For 14 point defects in crystals that contain tin, the maximum gap near the Fermi level and outward shift of the neighbours shown below come from calculations with LDA, run in CP2K 2026.2.

| crystal | crystal structure | defect | max. gap near the Fermi level (eV) | mean outward shift of neighbours (Å) |
|---|---|---|---|---|
| SnBiSbSe4 | R3m | Sn-on-Bi antisite, cell of 28 atoms | 0.258 | −0.01 |
| Cu2ZnSnS4 | I-42m | Cu vacancy, cell of 31 atoms | 0.316 | −0.09 |
| GeSnO2 | P4/nmm | Sn-on-Ge antisite, cell of 32 atoms | 0.361 | 0.08 |
| ZrSnSe2S2 | P3m1 | Sn vacancy, cell of 23 atoms | 0.370 | −0.05 |
| SnBiSbTe4 | R3m | Sb vacancy, cell of 27 atoms | 0.377 | −0.01 |
| TiSnSe2S2 | P3m1 | Ti vacancy, cell of 23 atoms | 0.554 | 0.19 |
| SnPbO2 | P4/nmm | Sn-on-Pb antisite, +1.6% biaxial strain in the (001) plane, cell of 32 atoms | 0.761 | −0.07 |
| Si4SnC5 | P3m1 | Sn-on-Si antisite (site 4 of 4), cell of 30 atoms | 0.789 | 0.18 |
| GeSnO4 | Pnc2 | O vacancy (next to 1 Ge and 2 Sn), cell of 23 atoms | 1.581 | −0.07 |
| Ge3SnO8 | P2 | O vacancy (site 3 of 4), cell of 23 atoms | 1.645 | −0.07 |
| Ti2SnPb3O9 | Cm | Pb vacancy (3-fold site), cell of 44 atoms | 1.942 | 0.17 |
| SiGe2SnO8 | P2 | O vacancy (site 3 of 4), cell of 23 atoms | 2.066 | −0.10 |
| ZrSi2Ge2SnN8 | Pm | Si-on-Ge antisite (site 2 of 2), cell of 28 atoms | 2.274 | −0.07 |
| SnO | – | Sn vacancy, sheet, cell of 35 atoms | 2.894 | 0.29 |

Whatever connection there may be between outward shift of the neighbours and maximum gap near the Fermi level, it does not show up in these numbers.